Each row of the table is one of 9 point defects in crystals that contain sulfur. The columns give the maximum gap near the Fermi level and maximum shift of a host atom from LDA calculations. VASP 6.6.1 was used for all of them.

| crystal | crystal structure | defect | max. gap near the Fermi level (eV) | max. shift of a host atom (Å) |
|---|---|---|---|---|
| ZnS | zinc blende | Zn interstitial, cell of 33 atoms | 1.53 | 0.2 |
| Sn4Se3S5 | R3m | Se-on-S antisite (site 2 of 3), cell of 24 atoms | 0.22 | 0.0 |
| Cd3TeS2 | P3m1 | Te vacancy, −3% biaxial strain in the (0001) plane, cell of 23 atoms | 0.46 | 0.6 |
| ZnCdSeS | P3m1 | Zn vacancy, −1.5% biaxial strain in the (0001) plane, cell of 35 atoms | 0.82 | 0.3 |
| HfS2 | – | S vacancy, sheet, cell of 35 atoms | 1.22 | 0.4 |
| MoS2 | – | S vacancy, sheet, cell of 35 atoms | 1.07 | 0.1 |
| Lu2CdS4 | spinel | Lu vacancy, cell of 27 atoms | 0.97 | 0.2 |
| Cd2TeS | P3m1 | Cd vacancy (next to 3 S and 1 Te), cell of 35 atoms | 0.40 | 0.4 |
| ZrSnS4 | Imma | Zr vacancy, cell of 23 atoms | 0.41 | 1.0 |

Compare the maximum gap near the Fermi level with the maximum shift of a host atom. No clear pattern connects the two in this table. Of all crystals in the table, the Zr vacancy in ZrSnS4 has the largest maximum shift of a host atom, at 1.0 Å. The smallest maximum shift of a host atom belongs to the Se-on-S antisite in Sn4Se3S5, at 0.0 Å.